### Crystals that contain arsenic and their elastic constant C13, shear modulus, elastic constant C44 and mean nearest-neighbour distance

This table covers elastic constant C13, shear modulus, elastic constant C44 and mean nearest-neighbour distance for 10 crystals that contain arsenic. The numbers come from calculations. They were run in UPET with PET-MAD-S 1.6.

| crystal | structure | C13 (GPa) | shear modulus (GPa) | C44 (GPa) | mean nearest-neighbour distance (Å) |
|---|---|---|---|---|---|
| Al3Ga4As4P3 | R3m | 33.5 | 43.04 | 37.9 | 2.399 |
| MgAl2As2 | R-3m | 39.3 | 34.27 | 27.8 | 2.567 |
| Ga5Sb4As | R3m | 24.6 | 31.84 | 28.6 | 2.593 |
| AlGa3Bi2As2 | P3m1 | 23.3 | 30.40 | 25.9 | 2.539 |
| Al8Bi4AsP3 | R3m | 32.4 | 29.65 | 27.8 | 2.489 |
| NbZn2BAs4 | I-4 | 65.7 | 26.45 | 33.4 | 2.245 |
| AlIn2Sb2As | I-4m2 | 39.5 | 22.89 | 31.6 | 2.671 |
| In3SbAsN | P3m1 | 42.7 | 21.35 | 21.8 | 2.451 |
| KSn2AsBr2 | P-6m2 | 21.9 | 15.34 | 20.5 | 3.084 |
| K3Li3AsP | R3m | 10.8 | 6.12 | 10.0 | 2.789 |

Al3Ga4As4P3 has the highest shear modulus in the table, at 43.04 GPa. K3Li3AsP has the lowest, at 6.12 GPa. The elastic constant C44 and the shear modulus tend to rise together. A higher elastic constant C44 usually comes with a higher shear modulus. Some crystals may not follow.

An exception is NbZn2BAs4 compared with MgAl2As2. Its elastic constant C44 is higher: 33.4 GPa versus 27.8 GPa. Its shear modulus is lower: 26.45 GPa versus 34.27 GPa. A further exception follows. For AlIn2Sb2As, the elastic constant C44 is 31.6 GPa. For AlGa3Bi2As2, it is 25.9 GPa. So AlIn2Sb2As has the higher elastic constant C44. But the shear modulus of AlIn2Sb2As is lower, at 22.89 GPa against 30.40 GPa for AlGa3Bi2As2. Split the table into two groups. The 3 crystals that contain gallium have a mean shear modulus of 35.09 GPa. The rest average 22.30 GPa.